Results for crystals that contain silicon: density, volume per atom and Young's modulus

Using SIESTA at the optB88-vdW level, we calculated the density, volume per atom and Young's modulus of 11 crystals that contain silicon. The results are tabulated below.

| crystal | density (g/cm³) | volume per atom (Å³) | Young's modulus (GPa) |
|---|---|---|---|
| SiSe2 (Ibam) | 3.60 | 28.58 | 19.17 |
| Mg2Si (antifluorite) | 1.95 | 21.72 | 112.75 |
| PtSi (P4/nmm) | 12.16 | 15.23 | 178.40 |
| CoSi2 (fluorite) | 4.86 | 13.10 | 164.92 |
| NbSiC2 (P6_3mc) | 4.76 | 12.64 | 239.87 |
| NiSi (Pmmn) | 6.02 | 11.97 | 144.53 |
| Mg4SiPbO8 (F-43m) | 4.88 | 11.20 | 172.13 |
| Mg4SiSnO8 (F-43m) | 4.08 | 10.81 | 203.59 |
| Si2CO6 (C2) | 2.98 | 10.15 | 144.97 |
| ZnSiN2 (R-3m) | 5.66 | 8.91 | 297.75 |
| SiO2 (P4_2/mnm) | 4.10 | 8.11 | 466.32 |

In terms of Young's modulus, the extremes are SiO2 (466.32 GPa) and SiSe2 (19.17 GPa). The Young's modulus and the volume per atom broadly move in opposite directions: crystals with a higher Young's modulus mostly show a smaller volume per atom. The tendency does not hold for NbSiC2 and Si2CO6. The Young's modulus is 239.87 GPa for NbSiC2 and 144.97 GPa for Si2CO6, while the volume per atom is 12.64 Å³ and 10.15 Å³ respectively, so the volume per atom of NbSiC2 is larger.